A table of distance to the site's neighbours, gap between filled and empty levels and change in volume per atom for sulfur-doped crystals

Here we look at 14 sulfur-doped crystals. For each of them the table gives the distance to the site's neighbours, gap between filled and empty levels and change in volume per atom, calculated with r2SCAN in the unnamed plane-wave code.

| crystal | crystal structure | defect | mean distance to neighbours (Å) | gap between filled and empty levels (eV) | change in volume (%) |
|---|---|---|---|---|---|
| Si2Ge3SnN8 | Pm | S-doped, cell of 28 atoms | 2.29 | 0.00 | 4.478 |
| InSb | wurtzite | S-doped, cell of 36 atoms | 2.71 | 0.00 | -0.584 |
| In3AgP2Te2 | P-4m2 | S-doped, cell of 32 atoms | 2.67 | 0.00 | 1.030 |
| B3P2N | Cmc2_1 | S-doped, cell of 48 atoms | 1.90 | 0.00 | 2.446 |
| Al2InN3 | Cm | S-doped, cell of 36 atoms | 2.30 | 0.00 | 3.751 |
| GaSb | zinc blende | S-doped, cell of 32 atoms | 2.53 | 0.00 | -0.472 |
| PbO2 | Pa-3 | S-doped, cell of 48 atoms | 2.54 | 0.07 | 1.765 |
| Pb4TeSe3 | Cmmm | S-doped, cell of 32 atoms | 3.04 | 0.58 | -1.682 |
| Ni2SiO4 | spinel | S-doped, cell of 28 atoms | 2.08 | 1.30 | 4.670 |
| MgTe | R3m | S-doped, cell of 24 atoms | 2.53 | 2.85 | -3.237 |
| Ba2SnO4 | I4/mmm | S-doped, cell of 35 atoms | 2.41 | 3.02 | 4.152 |
| SrCa4O5 | C2/m | S-doped, cell of 30 atoms | 2.66 | 3.79 | 4.354 |
| Sr2Hf3O8 | C2/m | S-doped, cell of 26 atoms | 2.51 | 4.28 | 2.860 |
| MgSiO3 | Pnma | S-doped, cell of 40 atoms | 2.19 | 5.08 | 4.510 |

If we compare the distance to the site's neighbours with the change in volume per atom, we see a general tendency for a larger distance to the site's neighbours to come with a smaller change in volume per atom. The tendency is not without exceptions. Compare S-doped SrCa4O5 with S-doped B3P2N: the distance to the site's neighbours of S-doped SrCa4O5, 2.66 Å, is larger than the 1.90 Å of S-doped B3P2N, and yet the change in volume per atom of S-doped SrCa4O5, 4.354 %, is larger than that of S-doped B3P2N, 2.446 %.